Memo on effective electron mass and formation energy of crystals of space group Cmm2

For 15 crystals of space group Cmm2 I calculated the effective electron mass and formation energy with r2SCAN in GPAW 26.7.0. The results are in the table that follows.

| crystal | electron mass (mₑ) | formation energy (eV/atom) |
|---|---|---|
| Zn3CdTe2Se2 | 0.11 | -0.666 |
| Mg3Zn3Cd2S8 | 0.22 | -1.196 |
| Zn3PbSe2S2 | 0.30 | -0.716 |
| Si5GeSn2 | 0.32 | 0.110 |
| ZnIn2Se2S2 | 0.17 | -0.796 |
| Zn3SnSe2S2 | 0.29 | -0.665 |
| HfSiGeSnO8 | 0.36 | -2.444 |
| MgZn3Se2S2 | 0.18 | -1.069 |
| Zn3CdTe2S2 | 0.15 | -0.694 |
| Hf2TaIrO8 | 0.65 | -2.878 |
| Nb2MoO8 | 1.58 | -2.599 |
| Mg3Be3Cd2S8 | 0.28 | -1.222 |
| MgCdB4H16 | 0.58 | -0.127 |
| NbCu3Te2S2 | 0.97 | -0.560 |
| SiGeSn2O8 | 0.26 | -2.023 |

Effective electron mass and formation energy do not appear to be related in any obvious way here. Averaged over the 4 crystals that contain oxygen, the formation energy is -2.486 eV/atom, against -0.691 eV/atom for the rest. I find the highest formation energy for Si5GeSn2, 0.110 eV/atom, and the lowest formation energy for Hf2TaIrO8, -2.878 eV/atom.